The following 10 crystals that contain gallium were calculated with PBE in VASP 6.6.1. The table gives their band gaps. The mean atomic mass is not a calculated result but follows directly from the formula.

\begin{tabular}{lrrr}
\hline
crystal & structure & mean atomic mass (u) & band gap (eV) \\
\hline
CsGaH4 & Pnma & 34.44 & 4.87 \\
GaAsSe3 & R3m & 76.31 & 0.77 \\
GaBiSe3 & R3m & 103.12 & 0.54 \\
Ga3AlAs4 & P-4m2 & 66.98 & 0.52 \\
GaIn3Sb2N2 & P4mm & 85.71 & 0.21 \\
Ga3O2 & R-3m & 48.23 & 0.00 \\
Ga3Cl & Cu3Au type & 61.15 & 0.00 \\
GaP2 & P4/mbm & 43.89 & 0.00 \\
CsGa & P4/mmm & 101.32 & 0.00 \\
Ga3As4Se & P4/mmm & 73.48 & 0.00 \\
\hline
\end{tabular}

Knowing the band gap of a crystal here says little about its mean atomic mass.